Crystals of space group P6_3/mmc and their c-axis phonon-limited electron mobility at 300 K and volume per atom

The table lists 7 crystals of space group P6_3/mmc together with their c-axis phonon-limited electron mobility at 300 K and volume per atom, as calculated with r2SCAN in VASP 6.6.1. For the mobility, the bands were fitted to HSE06 in VASP, and the electron–phonon couplings come from a GGA in Quantum ESPRESSO.

```
crystal	c-axis phonon-limited electron mobility at 300 K (cm²/(V s))	volume per atom (Å³)
YN	227.4	17.15
ScN	445.3	13.50
CaMoN2	1.6	11.30
AlAgO2	179.4	10.99
ZnMoN2	113.7	9.82
MgMoN2	0.0	9.65
C	34343.7	5.67
```

As far as this table goes, the c-axis phonon-limited electron mobility at 300 K and the volume per atom look unrelated.